Comparing density and mean nearest-neighbour distance across crystals of space group P4/mbm

The following table covers 15 crystals of space group P4/mbm. It shows their calculated density and mean nearest-neighbour distance, obtained with PBEsol in VASP. Unlike the other columns, the mean atomic mass was not computed. It is simply read off from the formula.

```
crystal    density (g/cm³)  mean atomic mass (u)  mean nearest-neighbour distance (Å)
KAlF4                  3.0                  23.7                               1.9719
LaB2C2                 5.4                  36.9                               1.7874
Sr2ZrTiO6              5.4                  41.0                               2.1130
Al3Ge2                 4.2                  45.2                               2.6902
WTeO6                  6.4                  50.9                               1.9058
MnMo2B2                8.6                  53.7                               2.1256
Cs2ClF                 4.3                  80.1                               3.0144
MnW2B2                14.2                  88.8                               2.1305
Cs4IClF2               4.3                  91.5                               3.0442
La3Si2                 5.9                  94.6                               2.8744
WSe3                   4.9                 105.2                               2.2969
Y2Pd2Pb                9.1                 119.6                               2.8461
Zr2InAu2              11.4                 138.2                               2.7873
CsPbI3                 5.1                 144.2                               3.3051
Ta3Cd2                13.7                 153.5                               2.7273
```

On the whole, a higher mean atomic mass goes with a larger mean nearest-neighbour distance in this table. A few crystals may not follow this. Not every pair fits. Compare Ta3Cd2 (mean atomic mass 153.5 u, mean nearest-neighbour distance 2.7273 Å) with Cs4IClF2 (mean atomic mass 91.5 u, mean nearest-neighbour distance 3.0442 Å). The mean atomic mass is higher for Ta3Cd2, and yet the mean nearest-neighbour distance is smaller. The mean nearest-neighbour distance is largest for CsPbI3 (3.3051 Å) and smallest for LaB2C2 (1.7874 Å).